A survey of films that contain oxygen by calculated ionisation energy and band gap

The table below collects the calculated ionisation energy and band gap of 16 films that contain oxygen, obtained with rev-vdW-DF2 in CP2K 2026.2. Before these calculations, the structures were relaxed with another method, PBEsol.

```
crystal         crystal structure                     film  ionisation energy (eV)  band gap (eV)
Y2Si2O7(010)               P2_1/c                   10.8 Å                    6.74            4.1
SiO2(001)                P4_12_12                    7.0 Å                    8.26            3.9
ZrHfO4(100)                  Pmmn                    7.1 Å                    6.15            3.5
HfO2(100)                P4_2/nmc                    8.9 Å                    5.38            3.3
SrTiO3(100)                I4/mcm                    5.5 Å                    5.77            3.1
NaTaO3(11-20)                 R3c                   11.0 Å                    6.79            3.1
TaNO(001)                    C2/m                    6.4 Å                    6.25            2.0
BaO(001)                rock salt                   14.0 Å                    3.37            1.9
Ba2Cu2O3(100)                   –  13 Å, Ba at the surface                    3.73            1.7
BaSrCu2O3(100)                  –  13 Å, Sr at the surface                    4.11            1.6
BaCaCu2O3(100)                  –  13 Å, Ca at the surface                    4.33            1.6
ZnSb2O6(100)             P4_2/mnm                    7.0 Å                    8.43            1.5
In2O3(110)                   C2/m                    6.4 Å                    7.06            1.3
Ba3In2O6(101)              I4/mmm                    8.2 Å                    4.73            1.1
BaCu2PbO3(100)                  –  13 Å, Pb at the surface                    4.61            1.0
GaInO3(001)                  C2/m                    5.9 Å                    6.90            0.8
```

Across these crystals, the ionisation energy does not follow the band gap in any evident way. On average, the band gap is 1.1 eV for the 3 crystals that contain indium, against 2.5 eV for the rest.